Crystals of four elements, calculated mean nearest-neighbour distance, effective electron mass and density

Calculations with MS2 in VASP gave mean nearest-neighbour distance, effective electron mass and density for 9 crystals of four elements, as tabulated below.

| crystal | structure | mean nearest-neighbour distance (Å) | electron mass (mₑ) | density (g/cm³) |
|---|---|---|---|---|
| Ba2ZrHfO6 | Fm-3m | 2.254 | 0.49 | 7.295 |
| ScAl2In2N5 | R3m | 1.993 | 0.20 | 4.990 |
| LuYAl2O6 | R32 | 1.946 | 1.13 | 6.926 |
| Y2Tl2S3O | Pm | 2.613 | 0.64 | 5.960 |
| K2InBO4 | F-43m | 1.999 | 0.40 | 3.480 |
| Li2TaAsO6 | P4/m | 1.947 | 0.34 | 5.954 |
| K2ScBO4 | F-43m | 1.981 | 0.47 | 2.690 |
| LaYH6O6 | P-6 | 1.185 | 0.58 | 4.209 |
| InGaZnO4 | R3m | 1.980 | 0.19 | 6.388 |

Values of mean nearest-neighbour distance range from 1.185 Å for LaYH6O6 to 2.613 Å for Y2Tl2S3O. In this table, mean nearest-neighbour distance and density show no clear relation. A similar mean nearest-neighbour distance does not mean a similar density: K2InBO4 and InGaZnO4 have 1.999 Å and 1.980 Å, but 3.480 g/cm³ and 6.388 g/cm³.